# Calculated band gaps for crystals that contain oxygen

Using VASP 6.6.1 with SCAN, band gaps were calculated for 12 crystals that contain oxygen. The table gives the results. Relaxation of the structures was done separately, with PBE, before the runs listed here. Mean atomic masses come from the formulas, not from the calculations.

| crystal | structure | band gap (eV) | mean atomic mass (u) |
|---|---|---|---|
| CaWO4 | I4_1/a | 4.40 | 47.99 |
| HfSiO4 | R-3m | 4.32 | 45.10 |
| CaHfAl2O6 | R32 | 4.28 | 36.85 |
| Y2ScInO6 | R3 | 4.22 | 43.36 |
| Lu3TaO7 | Cmmm | 3.62 | 74.35 |
| Ta3NbO10 | Pm | 2.49 | 56.84 |
| LaNbSn2O6 | C2/m | 1.92 | 56.52 |
| ZnGeO2 | R-3m | 0.77 | 42.50 |
| NaPd2O3 | R-3m | 0.29 | 47.30 |
| PtRhO4 | Cmmm | 0.00 | 60.33 |
| TaRu3O8 | Cmmm | 0.00 | 51.01 |
| VRuO4 | Cmmm | 0.00 | 36.00 |

Here the mean atomic mass gives no useful hint about the band gap. With mean atomic masses of 47.99 u and 47.30 u, CaWO4 and NaPd2O3 are close, but their band gaps of 4.40 eV and 0.29 eV are not.

These calculations say nothing about whether every crystal here can be made. Several may exist only on paper.